Calculated density, net spin moment per atom and degree of spin polarisation near the Fermi level for crystals that contain iron

This entry collects density, net spin moment per atom and degree of spin polarisation near the Fermi level for 7 crystals that contain iron. None of the values is measured: I calculated all of them in VASP 6.6.1 with PBE.

```
crystal     structure  density (g/cm³)  net moment per atom (μB)  degree of spin polarisation (%)
InFeAsS        P4/nmm              5.8                       0.8                            62.03
FeSi        NiAs type              6.1                       0.4                            13.17
Fe5Co3Pt2      P4/mmm             11.2                       2.0                            58.56
FeSe        rock salt              6.5                       1.6                            74.98
ScFe2RuO6          R3              5.4                       0.1                            77.69
Mn2FeCuSb2        R3m              7.5                       1.2                            96.70
MnFe2Co2         C2/m              8.1                       2.3                             7.90
```

Where one crystal has a larger net spin moment per atom than another, its density is usually higher too. The density of InFeAsS is lower than that of FeSi (5.8 g/cm³ against 6.1 g/cm³), even though InFeAsS has the larger net spin moment per atom (0.8 μB against 0.4 μB). Of the crystals listed, Fe5Co3Pt2 has the highest density, 11.2 g/cm³, and ScFe2RuO6 the lowest, 5.4 g/cm³.